For this report, 15 point defects in crystals that contain hafnium were studied. Their change in volume per atom and distance to the site's neighbours, as calculated with PET-OMat-S in UPET 0.3.1, are shown in the table.

```
crystal      crystal structure                      defect  change in volume (%)  mean distance to neighbours (Å)
Zr3HfN4                   Cmmm                       25% P                13.252                             2.52
HfSn3O8                   C222                     12.5% N                 1.426                             2.14
ZrHfCN                     R3m   B-doped, cell of 32 atoms                 1.092                             2.33
HfZn2              cubic Laves  Sc-doped, cell of 24 atoms                 0.395                             3.10
HfTi2N3                  P-3m1                    12.5% Mo                 0.316                             2.21
Hf2SiAs3                 P-4m2                    12.5% Zr                 0.239                             2.83
Hf2Ta3Nb3C8                 Cm                     6.25% O                 0.128                             2.36
ZrHf2Ti2N5              I4/mmm                       20% O                 0.088                             2.27
ScHf3                 P6_3/mmc  Zr-doped, cell of 24 atoms                -0.002                             3.17
Hf3N4                    I-43d                    8.33% Mn                -0.258                             2.32
HfTi3C3N                   R3m  Na-doped, cell of 32 atoms                -0.287                             2.33
HfAl3                   I4/mmm  Si-doped, cell of 32 atoms                -0.391                             2.88
Ba2ZrHfO6               P4/mmm  Na-doped, cell of 30 atoms                -0.837                             3.01
HfNbAlC                  P-3m1  Ti-doped, cell of 32 atoms                -1.050                             2.15
HfTiC                     Cmmm   V-doped, cell of 24 atoms                -1.074                             2.09
```

Knowing the change in volume per atom of a crystal here does not say much about its distance to the site's neighbours. The mean change in volume per atom is 3.399 % for the 4 crystals that contain zirconium and -0.051 % for the others.